**Minimum direct gaps across crystals of two elements, as calculated**

VASP 6.6.1 calculations at the TPSS level supplied the minimum direct gaps of the 9 crystals of two elements collected here. Before these calculations, the crystal structures were relaxed with r2SCAN. The mean atomic mass is not a calculated result. It follows directly from the chemical formula.

```
crystal            minimum direct gap (eV)  mean atomic mass (u)
GeO2 (P3_221)                        3.828                  34.9
AlP (zinc blende)                    3.540                  29.0
TiO2 (Pbca)                          2.353                  26.6
SnO2 (Fddd)                          2.268                  50.2
TeO3 (R-3c)                          1.637                  43.9
Si11Ge (P3m1)                        1.063                  31.8
KSb2 (C2/m)                          0.779                  94.2
SnC (P6_3mc)                         0.695                  65.4
In3Ru (P4_2/mnm)                     0.592                 111.4
```

As a rule, though not without exceptions, the minimum direct gap is smaller where the mean atomic mass is higher. One pair that goes against it is GeO2 and TiO2. Although GeO2 has the higher mean atomic mass, 34.9 u compared with 26.6 u, its minimum direct gap of 3.828 eV is larger than the 2.353 eV of TiO2. The largest minimum direct gap in the table belongs to GeO2, at 3.828 eV, and the smallest minimum direct gap to In3Ru, at 0.592 eV. The 4 crystals that contain oxygen have a mean minimum direct gap of 2.522 eV, against 1.334 eV for the rest.